**Calculated values of density of states near the Fermi level and maximum atomic spin moment, crystals that contain oxygen**

This table collects calculated density of states near the Fermi level and maximum atomic spin moment for 11 crystals that contain oxygen. The calculations used PW91 and were carried out in FLEUR. The crystal structures were relaxed with PBE before these calculations.

| crystal | DOS within 0.2 eV of the Fermi level (states/eV per atom) | max. spin moment of an atom (μB) |
|---|---|---|
| MnZnO2 (I4_1/amd) | 0.077 | 4.3 |
| MnCoO2 (I4_1/amd) | 1.067 | 3.9 |
| BiFeO3 (cubic perovskite) | 0.537 | 2.6 |
| CaCoO2 (P4/mmm) | 0.775 | 1.6 |
| CaRuO3 (cubic perovskite) | 0.422 | 1.2 |
| Ba2LaIrO6 (R-3) | 0.380 | 1.0 |
| VO2 (rutile) | 0.512 | 0.9 |
| VO2 (P4_2/mnm) | 0.518 | 0.9 |
| NiAgO2 (P6_3/mmc) | 0.524 | 0.7 |
| RuBiO3 (cubic perovskite) | 0.749 | 0.7 |
| TiBiO3 (cubic perovskite) | 0.508 | 0.0 |

Knowing the density of states near the Fermi level of a crystal here says little about its maximum atomic spin moment. MnCoO2 shows the highest density of states near the Fermi level in the table (1.067 states/eV per atom). The lowest density of states near the Fermi level belongs to MnZnO2 (0.077 states/eV per atom).